## Table of distance to the site's neighbours and maximum gap near the Fermi level for point defects in crystals that contain tungsten

This table summarises the distance to the site's neighbours and maximum gap near the Fermi level of 10 point defects in crystals that contain tungsten. Each value comes from an r2SCAN calculation run in VASP 6.6.1.

| crystal | crystal structure | defect | mean distance to neighbours (Å) | max. gap near the Fermi level (eV) |
|---|---|---|---|---|
| W2Mo2Se3S5 | – | 11.1% I, sheet | 2.899 | 0.932 |
| In6WO12 | R-3 | 8.33% N | 2.255 | 1.359 |
| WSeS | – | 14.3% Bi, sheet | 2.883 | 1.473 |
| WSnO4 | P2_13 | Ga-doped, cell of 24 atoms | 1.927 | 1.609 |
| WO3 | P4/nmm | 12.5% Bi | 2.040 | 1.656 |
| WSnO5 | Pm | Ta-doped, cell of 28 atoms | 2.003 | 2.039 |
| HfWO5 | Cc | Ta-doped, cell of 28 atoms | 2.015 | 2.208 |
| SrWO4 | I4_1/a | 6.25% N | 1.859 | 2.808 |
| CaWO4 | I4_1/a | V-doped, cell of 24 atoms | 1.727 | 3.677 |
| K2WO4 | C2/m | Nb-doped, cell of 28 atoms | 1.861 | 4.164 |

There is a broad tendency for a larger maximum gap near the Fermi level to go with a smaller distance to the site's neighbours. Compare Ta-doped HfWO5 with Ga-doped WSnO4: the former has the larger maximum gap near the Fermi level, at 2.208 eV against 1.609 eV, but its distance to the site's neighbours of 2.015 Å is larger than the 1.927 Å of Ga-doped WSnO4. The distance to the site's neighbours ranges from 1.727 Å for V-doped CaWO4 to 2.899 Å for W2Mo2Se3S5 with 11.1% I.